Calculated longitudinal speed of sound, transverse speed of sound and density of crystals of space group P4/mmm that contain tin

The following table summarizes the longitudinal speed of sound, transverse speed of sound and density of 10 crystals of space group P4/mmm that contain tin, as calculated with UPET at the PET-OMAD-S level. The mean atomic mass was obtained from the formula and not from the calculations.

\begin{tabular}{lrrrr}
\hline
crystal & mean atomic mass (u) & longitudinal speed of sound (km/s) & transverse speed of sound (km/s) & density (g/cm³) \\
\hline
SnSF2 & 47.2 & 5.371 & 3.058 & 3.75 \\
GeSnS2 & 63.9 & 4.619 & 2.382 & 4.95 \\
Si2GeSn & 61.9 & 4.826 & 2.470 & 5.23 \\
CaGe2Sn & 76.0 & 3.870 & 1.995 & 5.85 \\
GeSnSe2 & 87.3 & 4.040 & 2.110 & 6.06 \\
ZnSnSe2 & 85.5 & 3.894 & 2.010 & 6.35 \\
CdSnTeSe & 109.4 & 3.555 & 1.897 & 6.84 \\
SnPb3Te3Se & 150.3 & 2.885 & 1.595 & 7.88 \\
CaSnBi2 & 144.2 & 2.782 & 1.286 & 8.41 \\
LaSn2Pb & 145.9 & 2.895 & 1.309 & 8.78 \\
\hline
\end{tabular}

In most cases, the longitudinal speed of sound is higher where the transverse speed of sound is higher. A deviation is observed for SnPb3Te3Se compared with LaSn2Pb. Its transverse speed of sound is higher (1.595 km/s against 1.309 km/s), but its longitudinal speed of sound (2.885 km/s) is lower than that of LaSn2Pb (2.895 km/s).